# Work function and density of states near the Fermi level of films that contain boron

Here we compare 11 films that contain boron. For each, the table gives the work function and density of states near the Fermi level. These were calculated with LDA, using GPAW. These calculations use structures that were relaxed with r2SCAN.

```
crystal       crystal structure    film  work function (eV)  DOS within 0.2 eV of the Fermi level (states/eV per atom)
WB2(10-10)             P6_3/mmc  10.1 Å               4.713                                                       0.23
TaB2(11-20)              P6/mmm   7.7 Å               5.069                                                       0.23
RhB(10-10)            NiAs type   5.8 Å               4.774                                                       0.24
CrB4(010)                  Pnnm   5.4 Å               6.049                                                       0.36
HfB2(11-20)              P6/mmm   6.3 Å               4.514                                                       0.37
RuB2(100)                  Pmmn   5.7 Å               5.338                                                       0.37
MgB2(10-11)              P6/mmm   6.3 Å               4.040                                                       0.38
MoB2(10-11)              P6/mmm   8.2 Å               5.192                                                       0.47
ZrBeB(11-20)              P-6m2   8.5 Å               3.954                                                       0.49
AlRe2B2(110)               Cmmm   8.8 Å               5.103                                                       0.58
AlMoB(001)                 Cmcm   6.2 Å               4.649                                                       0.70
```

In this table, knowing the work function of a crystal tells us little about its density of states near the Fermi level. The work function of TaB2(11-20) is 5.069 eV, and that of AlRe2B2(110) is 5.103 eV. These are close. The density of states near the Fermi level is not: 0.23 states/eV per atom for TaB2(11-20), 0.58 states/eV per atom for AlRe2B2(110).